A survey of crystals that contain iridium: computed maximum atomic spin moment and mean nearest-neighbour distance

The following table reports calculated values of the maximum atomic spin moment and mean nearest-neighbour distance for 10 crystals that contain iridium, obtained at the PBEsol level in VASP 6.6.1.

```
crystal,structure,max. spin moment of an atom (μB),mean nearest-neighbour distance (Å)
Ag3Ir,Pmm2,0.196,2.72
MnIr5,Cmmm,2.315,2.66
Ti4FeCuIr2,R-3m,0.905,2.60
Co3Ir3W2,Amm2,0.504,2.56
CoIr,WC type,1.497,2.56
Al8Co3Ir5,Pmmm,0.386,2.51
Fe4Ni4Ir,I4/mmm,2.430,2.46
CoIr5Si2Ge,Pm,0.886,2.36
NaSr6LiIr2O12,R32,1.065,2.15
NbVIr2O8,Immm,0.901,1.96
```

Knowing the maximum atomic spin moment of a crystal in this set says little about its mean nearest-neighbour distance, since the two vary without any evident pattern. Calculations such as these say nothing about whether all of the crystals can be made, and some remain purely hypothetical.